## Table of mean nearest-neighbour distance, surface energy, density of states near the Fermi level and work function for films with (001) faces

Below are mean nearest-neighbour distance, surface energy, density of states near the Fermi level and work function for 13 films with (001) faces. All numbers come from PBEsol calculations run in VASP.

```
crystal       crystal structure    film  mean nearest-neighbour distance (Å)  surface energy (J/m²)  DOS within 0.2 eV of the Fermi level (states/eV per atom)  work function (eV)
Ru(001)                     fcc   9.4 Å                                2.607                   3.50                                                        1.5                 5.0
TaW2Mo(001)                C2/c   6.8 Å                                2.686                   3.36                                                        1.0                 4.8
CoPtSi2(001)               P2_1   9.4 Å                                2.336                   1.42                                                        0.6                 5.1
Ti2VN3(001)              I4/mmm  12.5 Å                                2.022                   1.18                                                        0.5                 3.2
Hf2TiC3(001)               Immm   4.8 Å                                2.187                   3.94                                                        0.4                 3.6
TiN(001)              rock salt  14.7 Å                                2.066                   1.53                                                        0.4                 2.9
TaP4(001)                  C2/c   8.3 Å                                2.238                   1.19                                                        0.4                 5.0
Cu3Sn(001)                 Pmmn   9.6 Å                                2.564                   0.98                                                        0.4                 4.4
TaB(001)                   Cmcm   4.7 Å                                2.065                   3.85                                                        0.4                 4.0
NiSi(001)                 P2_13  11.2 Å                                2.310                   1.07                                                        0.3                 4.8
LiAg2(001)                 P2/m   6.9 Å                                2.805                   0.91                                                        0.3                 4.1
Au(001)                     fcc   6.2 Å                                2.859                   1.20                                                        0.3                 5.3
Hf3C2N(001)              I4/mmm  13.7 Å                                2.217                   2.04                                                        0.2                 3.3
```

Broadly, where the work function is larger, the mean nearest-neighbour distance is larger too. TaP4(001) and LiAg2(001) go against this: TaP4(001) has the larger work function (5.0 eV against 4.1 eV), yet its mean nearest-neighbour distance is smaller, 2.238 Å against 2.805 Å. Compare CoPtSi2(001) with TaW2Mo(001) as well. The work function of CoPtSi2(001) is larger (5.1 eV vs 4.8 eV), while the mean nearest-neighbour distance of CoPtSi2(001) is smaller (2.336 Å vs 2.686 Å). At 2.859 Å, the mean nearest-neighbour distance of Au(001) is the largest in the set, while Ti2VN3(001) sits at the bottom with 2.022 Å.